### Table of mean nearest-neighbour distances for crystals that contain titanium

For 9 crystals that contain titanium, the table shows the mean nearest-neighbour distances. These were obtained from PBEsol calculations in Quantum ESPRESSO. The mean atomic mass depends only on the formula, not on the calculations.

```
crystal                mean nearest-neighbour distance (Å)  mean atomic mass (u)
TiTaCN (P4/mmm)                                     2.1646                  63.7
TiWSi2C4 (P3m1)                                     1.9265                  42.0
KHfTiBiO6 (F-43m)                                   2.1221                  57.0
TiPdSn (half-Heusler)                               2.6539                  91.0
Ti2NiPtGe2 (R3m)                                    2.4436                  82.5
NaTi2BiO6 (Fm-3m)                                   2.0841                  42.4
TiMoSi2Ge2 (C2)                                     2.5438                  57.5
Ti2InN (P6_3/mmc)                                   2.2967                  56.1
HfTi2Pb3O9 (P4/mmm)                                 2.1243                  69.3
```

The table shows a link between the two properties. A larger mean nearest-neighbour distance mostly comes with a higher mean atomic mass. Compare TiMoSi2Ge2 with HfTi2Pb3O9. The mean nearest-neighbour distance is larger for TiMoSi2Ge2 (2.5438 Å) than for HfTi2Pb3O9 (2.1243 Å). Still, the mean atomic mass of TiMoSi2Ge2 is lower, at 57.5 u against 69.3 u.